The values in the table come from rev-vdW-DF2 calculations in VASP 6.6.1 and give the maximum gap near the Fermi level and maximum shift of a host atom of 18 point defects in crystals that contain tin.

| crystal | crystal structure | defect | max. gap near the Fermi level (eV) | max. shift of a host atom (Å) |
|---|---|---|---|---|
| HfSnS4 | P3m1 | Hf-on-Sn antisite, cell of 24 atoms | 0.489 | 0.027 |
| Ge3SnS4 | Pm | Ge-on-Sn antisite, cell of 32 atoms | 1.066 | 0.111 |
| SnSeS | P6_3mc | S-on-Sn antisite, cell of 24 atoms | 0.496 | 0.115 |
| SnSb2Te2S2 | R3m | Sn vacancy, cell of 27 atoms | 0.357 | 0.131 |
| NiSnCl2O2 | Pmm2 | O vacancy (site 2 of 2), cell of 23 atoms | 0.287 | 0.185 |
| MgSn3O4 | Pmm2 | O vacancy (next to 2 Mg and 2 Sn), cell of 31 atoms | 0.402 | 0.198 |
| GeSnSe2 | Pmc2_1 | Sn vacancy, cell of 31 atoms | 0.541 | 0.269 |
| ZnSnSeS | R3m | Se vacancy, cell of 27 atoms | 0.418 | 0.288 |
| SnBiSbTe4 | R3m | Sn vacancy, cell of 27 atoms | 0.524 | 0.291 |
| ZrSnSeS3 | P3m1 | S-on-Sn antisite, cell of 24 atoms | 0.311 | 0.296 |
| Ge3SnTe2Se2 | R3m | Ge-on-Te antisite (3-fold site), cell of 32 atoms | 0.300 | 0.303 |
| GeSnO2 | P4/nmm | O interstitial, cell of 33 atoms | 1.284 | 0.311 |
| MgSnO2 | Pm | Mg-on-Sn antisite (site 1 of 3), cell of 24 atoms | 1.476 | 0.321 |
| SnSb2Te4 | R-3m | O interstitial, cell of 29 atoms | 0.212 | 0.525 |
| Sn2SeS3 | P3m1 | Kr interstitial, cell of 25 atoms | 0.460 | 0.541 |
| Sn4SeS7 | P3m1 | S vacancy (site 2 of 7), cell of 35 atoms | 0.493 | 0.648 |
| ZrHfSn2Se4S4 | P3m1 | O interstitial, cell of 37 atoms | 0.462 | 0.722 |
| PtSnS4 | P-3m1 | Sn vacancy, cell of 23 atoms | 0.809 | 1.046 |

The maximum gap near the Fermi level ranges from 0.212 eV for the O interstitial in SnSb2Te4 to 1.476 eV for the Mg-on-Sn antisite in MgSnO2. We find no clear connection between the maximum shift of a host atom and the maximum gap near the Fermi level of these crystals. For the crystals that contain oxygen, 4 in number, the mean maximum gap near the Fermi level is 0.862 eV, while the remaining crystals average 0.496 eV.